The entries of the following table give the change in volume per atom, maximum gap near the Fermi level and distance to the site's neighbours of 15 point defects in crystals that contain selenium, as computed with PBEsol in GPAW.

```
crystal     crystal structure                      defect  change in volume (%)  max. gap near the Fermi level (eV)  mean distance to neighbours (Å)
ZnSe                   P6_3mc  Li-doped, cell of 36 atoms                 −0.10                                1.27                            2.465
Na2Ge2Se5                Cmcm  As-doped, cell of 36 atoms                 −2.16                                0.58                            2.355
Zn2TeSe                 P-4m2  Cd-doped, cell of 32 atoms                  1.33                                0.88                            2.686
Na6ZnSe4               P6_3mc  Cl-doped, cell of 44 atoms                  1.32                                1.56                            2.884
Zn5HgSe3S3               P3m1                      20% Al                  2.70                                0.37                            2.438
ScCuSe2                 I-42d                      25% Cd                  0.15                                1.24                            2.621
Zn2SeS                    R3m                       25% P                  0.00                                1.33                            2.301
Cd3Se2S                  P3m1                    8.33% Br                  1.75                                0.38                            2.856
Ga2CdSe4                  I-4  Ag-doped, cell of 35 atoms                 −0.56                                1.23                            2.578
Li2AlInSe4                I-4  Si-doped, cell of 32 atoms                  0.58                                1.91                            2.398
Ga2HgSe4                  I-4  Sn-doped, cell of 35 atoms                  1.23                                0.70                            2.706
Zn4SeS3                    Pm                    16.7% Cl                  3.57                                1.57                            2.541
MnSe                     R-3m  Cl-doped, cell of 28 atoms                 −0.62                                0.53                            2.811
ZnCd2Se3                 P3m1  Al-doped, cell of 36 atoms                  1.21                                0.38                            2.472
Cd4Te3Se                  R3m  Sb-doped, cell of 32 atoms                  0.91                                0.37                            2.744
```

No clear relation between the distance to the site's neighbours and the maximum gap near the Fermi level is apparent in this table. Taking the 4 crystals that contain cadmium as one group, their mean maximum gap near the Fermi level comes to 0.59 eV, against 1.09 eV for all other crystals in the table. Li-doped ZnSe and Al-doped ZnCd2Se3 have almost the same distance to the site's neighbours, 2.465 Å and 2.472 Å, yet their values of the maximum gap near the Fermi level differ clearly, at 1.27 eV and 0.38 eV.